# Crystals that contain niobium: calculated mean nearest-neighbour distance, density of states near the Fermi level and transverse speed of sound

The table lists the mean nearest-neighbour distance, density of states near the Fermi level and transverse speed of sound of 14 crystals that contain niobium, calculated with LDA in VASP 6.6.1. It should be borne in mind that such calculations do not establish whether all of these crystals can be made. Some are only on paper.

| crystal | structure | mean nearest-neighbour distance (Å) | DOS within 0.2 eV of the Fermi level (states/eV per atom) | transverse speed of sound (km/s) |
|---|---|---|---|---|
| NbV | CsCl type | 2.694 | 1.771 | 1.32 |
| NbCoRuMo | Pmmm | 2.649 | 1.039 | 2.86 |
| NbGe | rock salt | 2.583 | 0.723 | 2.78 |
| NbMo2 | I4/mmm | 2.718 | 0.509 | 3.27 |
| TaNb2CN2 | Immm | 2.171 | 0.419 | 3.92 |
| NbO | Pm-3m | 2.098 | 0.392 | 4.69 |
| NbZn3 | Cu3Au type | 2.717 | 0.332 | 3.18 |
| HfNbN2 | P-6m2 | 2.197 | 0.328 | 4.01 |
| NbB2 | P6/mmm | 1.990 | 0.327 | 5.69 |
| NbAlRu2 | P4/mmm | 2.626 | 0.308 | 3.56 |
| BaNbSO2 | P4/mmm | 2.299 | 0.263 | 3.50 |
| SrNbSO2 | P4/mmm | 2.256 | 0.256 | 3.59 |
| TaNbN2 | Imm2 | 2.196 | 0.084 | 4.74 |
| TaNbN2 | Pmm2 | 2.199 | 0.076 | 4.57 |

In terms of transverse speed of sound, NbB2 comes top with 5.69 km/s and NbV bottom with 1.32 km/s. The mean nearest-neighbour distance and the transverse speed of sound tend to move in opposite directions across the table. Compare NbMo2 and NbGe: the transverse speed of sound is higher for NbMo2 (3.27 km/s as opposed to 2.78 km/s), yet the mean nearest-neighbour distance of NbMo2 is larger, at 2.718 Å against 2.583 Å.